Films that contain nitrogen and their calculated density of states near the Fermi level and work function

All density of states near the Fermi level and work function values for the 10 films that contain nitrogen below were calculated in VASP at the r2SCAN+rVV10 level. The calculations start from structures that had already been relaxed with PBEsol.

```json
[
  {"crystal": "Ti2N(001)", "crystal structure": "rutile", "film": "4.5 Å", "DOS within 0.2 eV of the Fermi level (states/eV per atom)": 1.0, "work function (eV)": 3.52},
  {"crystal": "NbN(11-20)", "crystal structure": "WC type", "film": "8.8 Å", "DOS within 0.2 eV of the Fermi level (states/eV per atom)": 0.5, "work function (eV)": 4.23},
  {"crystal": "TaN(10-10)", "crystal structure": "NiAs type", "film": "5.0 Å", "DOS within 0.2 eV of the Fermi level (states/eV per atom)": 0.5, "work function (eV)": 4.54},
  {"crystal": "Zr2N(001)", "crystal structure": "rutile", "film": "8.2 Å", "DOS within 0.2 eV of the Fermi level (states/eV per atom)": 0.8, "work function (eV)": 3.13},
  {"crystal": "ZrN(10-10)", "crystal structure": "–", "film": "8 Å, Zr at the surface", "DOS within 0.2 eV of the Fermi level (states/eV per atom)": 0.4, "work function (eV)": 3.75},
  {"crystal": "Hf3C2N(100)", "crystal structure": "C2/m", "film": "20.5 Å", "DOS within 0.2 eV of the Fermi level (states/eV per atom)": 0.2, "work function (eV)": 2.97},
  {"crystal": "Ta3Mo3N4(110)", "crystal structure": "P4mm", "film": "8.5 Å", "DOS within 0.2 eV of the Fermi level (states/eV per atom)": 0.5, "work function (eV)": 3.58},
  {"crystal": "CrMoCN(11-20)", "crystal structure": "P3m1", "film": "4.2 Å", "DOS within 0.2 eV of the Fermi level (states/eV per atom)": 0.6, "work function (eV)": 4.32},
  {"crystal": "VW2CN2(010)", "crystal structure": "Amm2", "film": "8.5 Å", "DOS within 0.2 eV of the Fermi level (states/eV per atom)": 0.4, "work function (eV)": 4.65},
  {"crystal": "Zr2HfN3(10-10)", "crystal structure": "P-3m1", "film": "8.3 Å", "DOS within 0.2 eV of the Fermi level (states/eV per atom)": 0.5, "work function (eV)": 3.82}
]
```

Within this set, knowing the work function of a crystal says little about its density of states near the Fermi level. For the 3 crystals that contain carbon, the mean density of states near the Fermi level comes to 0.4 states/eV per atom, and for the others to 0.6 states/eV per atom. Ti2N(001) and Ta3Mo3N4(110) have nearly the same work function, 3.52 eV and 3.58 eV, but clearly different values of the density of states near the Fermi level, 1.0 states/eV per atom and 0.5 states/eV per atom. Of all the crystals in the table, Ti2N(001) shows the highest density of states near the Fermi level (1.0 states/eV per atom) and Hf3C2N(100) the lowest (0.2 states/eV per atom).